Elastic constant C44, density, elastic constant C33 and shear modulus of crystals of space group P-4m2

Below you'll find 12 crystals of space group P-4m2 with their elastic constant C44, density, elastic constant C33 and shear modulus. These are calculated values. The method was r2SCAN, run in the unnamed plane-wave code.

```json
[
  {"crystal": "InAgSe2", "C44 (GPa)": 18, "density (g/cm³)": 5.640, "C33 (GPa)": 65.8, "shear modulus (GPa)": 14},
  {"crystal": "GaInSb2", "C44 (GPa)": 34, "density (g/cm³)": 5.560, "C33 (GPa)": 73.3, "shear modulus (GPa)": 27},
  {"crystal": "In2AsN", "C44 (GPa)": 41, "density (g/cm³)": 6.252, "C33 (GPa)": 98.4, "shear modulus (GPa)": 34},
  {"crystal": "GaInAs2", "C44 (GPa)": 46, "density (g/cm³)": 5.438, "C33 (GPa)": 99.0, "shear modulus (GPa)": 36},
  {"crystal": "Al3CuP2Se2", "C44 (GPa)": 50, "density (g/cm³)": 3.591, "C33 (GPa)": 113.2, "shear modulus (GPa)": 39},
  {"crystal": "GaInP2", "C44 (GPa)": 56, "density (g/cm³)": 4.468, "C33 (GPa)": 119.1, "shear modulus (GPa)": 43},
  {"crystal": "GaAlP2", "C44 (GPa)": 69, "density (g/cm³)": 3.226, "C33 (GPa)": 139.5, "shear modulus (GPa)": 54},
  {"crystal": "AlGa3P4", "C44 (GPa)": 71, "density (g/cm³)": 3.675, "C33 (GPa)": 140.6, "shear modulus (GPa)": 56},
  {"crystal": "Ti2Pt2SiGe", "C44 (GPa)": 94, "density (g/cm³)": 9.452, "C33 (GPa)": 238.0, "shear modulus (GPa)": 72},
  {"crystal": "GaBP2", "C44 (GPa)": 107, "density (g/cm³)": 3.776, "C33 (GPa)": 238.5, "shear modulus (GPa)": 91},
  {"crystal": "Lu2O3", "C44 (GPa)": 25, "density (g/cm³)": 9.028, "C33 (GPa)": 239.8, "shear modulus (GPa)": 49},
  {"crystal": "B2PN", "C44 (GPa)": 251, "density (g/cm³)": 3.173, "C33 (GPa)": 520.9, "shear modulus (GPa)": 223}
]
```

Crystals with a higher shear modulus mostly have a higher elastic constant C33 as well. It is a tendency, not a strict rule. AlGa3P4 and Lu2O3 go against this. AlGa3P4 has the higher shear modulus, 56 GPa against 49 GPa. Yet its elastic constant C33 is lower, 140.6 GPa against 239.8 GPa. The 5 crystals that contain indium have a mean shear modulus of 31 GPa. The others average 83 GPa.